The table below covers 6 crystals of space group Fmmm that contain boron. Its columns give the lattice parameter c and lattice parameter b. None of these values was measured. They come from PBEsol calculations in GPAW 26.7.0.

\begin{tabular}{lrr}
\hline
crystal & c (Å) & b (Å) \\
\hline
CoNiB & 7.0007 & 6.9505 \\
CoPdB & 7.3612 & 7.2630 \\
FeCoB & 7.1539 & 6.9665 \\
FeNiB & 7.1574 & 6.9736 \\
CoPtB & 7.4374 & 7.2476 \\
NbReB & 7.9436 & 7.7064 \\
\hline
\end{tabular}

Of all crystals here, NbReB has the largest lattice parameter c: 7.9436 Å. CoNiB has the smallest lattice parameter c: 7.0007 Å. Compare the lattice parameter c with the lattice parameter b. On the whole, a larger lattice parameter c comes with a larger lattice parameter b. Take CoPtB and CoPdB. The lattice parameter c of CoPtB is larger, 7.4374 Å against 7.3612 Å. But its lattice parameter b is smaller, 7.2476 Å against 7.2630 Å. Here is a group series: CoNiB 7.0007 Å, CoPdB 7.3612 Å, CoPtB 7.4374 Å. Only one element is swapped, each time for the next one down. The lattice parameter c increases at each step.